## Single layers compared by electron affinity, ionisation energy and band gap

This brief covers 8 single layers. For each, it gives electron affinity, ionisation energy and band gap. The values come from LDA calculations run in GPAW with local orbitals. Structure relaxation used a different method: rev-vdW-DF2.

| crystal | electron affinity (eV) | ionisation energy (eV) | band gap (eV) |
|---|---|---|---|
| CoIrCl6 | 5.18 | 6.2 | 0.972 |
| BP | 4.34 | 5.2 | 0.889 |
| CdSiCl6 | 3.84 | 7.5 | 3.642 |
| GeI2 | 3.73 | 5.8 | 2.119 |
| Al2InTlBr8 | 3.73 | 6.0 | 2.276 |
| B3P2N | 3.69 | 4.5 | 0.822 |
| MgCl2 | 2.66 | 8.7 | 6.064 |
| BaSn2PbF8 | 1.82 | 6.2 | 4.371 |

The ionisation energy spans from 4.5 eV for B3P2N to 8.7 eV for MgCl2. Sorting by ionisation energy roughly sorts by band gap too. The crystals with a higher ionisation energy mostly show a larger band gap. Not every pair fits. For CoIrCl6, the ionisation energy is 6.2 eV, higher than the 6.0 eV of Al2InTlBr8. Its band gap of 0.972 eV is smaller than the 2.276 eV of Al2InTlBr8. The 3 crystals that contain chlorine have a mean ionisation energy of 7.5 eV. The others average 5.5 eV.